Table of formation energy and lattice parameter b for crystals of space group Pm that contain nitrogen

This table gives calculated formation energy and lattice parameter b for 9 crystals of space group Pm that contain nitrogen. The method is PET-OMAD-S+D3(BJ), and the calculations were done in UPET.

| crystal | formation energy (eV/atom) | b (Å) |
|---|---|---|
| AlGaIn4N6 | −0.3344 | 3.37 |
| GeSn5N8 | 0.0803 | 3.35 |
| ScAl3In4N8 | −0.7593 | 3.33 |
| AlGa2BiN4 | −0.3991 | 3.21 |
| ZrSiGeN4 | −0.8691 | 3.14 |
| Si2Ge3SnN8 | −0.5054 | 3.06 |
| Si3Ge2SnN8 | −0.6588 | 3.04 |
| ZrSi5N8 | −1.2390 | 2.98 |
| Si5SnN8 | −1.0090 | 2.98 |

Among these crystals, GeSn5N8 has the highest formation energy (0.0803 eV/atom) and ZrSi5N8 the lowest formation energy (−1.2390 eV/atom). The formation energy mostly follows the lattice parameter b. A larger lattice parameter b usually comes with a higher formation energy. ScAl3In4N8 and Si2Ge3SnN8 go against this. Although ScAl3In4N8 has the larger lattice parameter b of the two (3.33 Å and 3.06 Å), its formation energy of −0.7593 eV/atom is lower than the −0.5054 eV/atom of Si2Ge3SnN8. Likewise, ZrSiGeN4 has a larger lattice parameter b than Si3Ge2SnN8 (3.14 Å against 3.04 Å), while its formation energy is lower (−0.8691 eV/atom against −0.6588 eV/atom). The mean formation energy is −0.8563 eV/atom for the 5 crystals that contain silicon and −0.3531 eV/atom for all others.

These results say nothing about whether each crystal can actually be made. Some are known only from calculations.